For 10 crystals of space group R3c, we calculated volume per atom, transverse speed of sound and Young's modulus with SevenNet-l3i5, using SevenNet. The results are given in the following table.

| crystal | volume per atom (Å³) | transverse speed of sound (km/s) | Young's modulus (GPa) |
|---|---|---|---|
| AlGaO3 | 9.4 | 4.60 | 277 |
| AlInO3 | 10.6 | 3.92 | 233 |
| TiAlO3 | 9.7 | 4.36 | 212 |
| HfNiO3 | 11.4 | 2.93 | 188 |
| HfZnO3 | 11.9 | 2.98 | 187 |
| ScInO3 | 12.6 | 3.43 | 171 |
| ZrNiO3 | 11.7 | 3.36 | 168 |
| PbGeO3 | 11.8 | 2.55 | 156 |
| YTiO3 | 12.2 | 3.13 | 132 |
| CoNiO3 | 9.2 | 2.52 | 106 |

The transverse speed of sound and the Young's modulus tend to rise together: a higher transverse speed of sound usually comes with a higher Young's modulus. Not every pair follows the rule. For ZrNiO3 the transverse speed of sound is 3.36 km/s and for HfNiO3 it is 2.93 km/s, yet the Young's modulus of ZrNiO3 (168 GPa) is lower than that of HfNiO3 (188 GPa). Among these crystals, AlGaO3 has the highest transverse speed of sound (4.60 km/s), while CoNiO3 has the lowest (2.52 km/s). Crystals that contain aluminium, of which there are 3, show a mean transverse speed of sound of 4.29 km/s, while the other crystals average 2.99 km/s.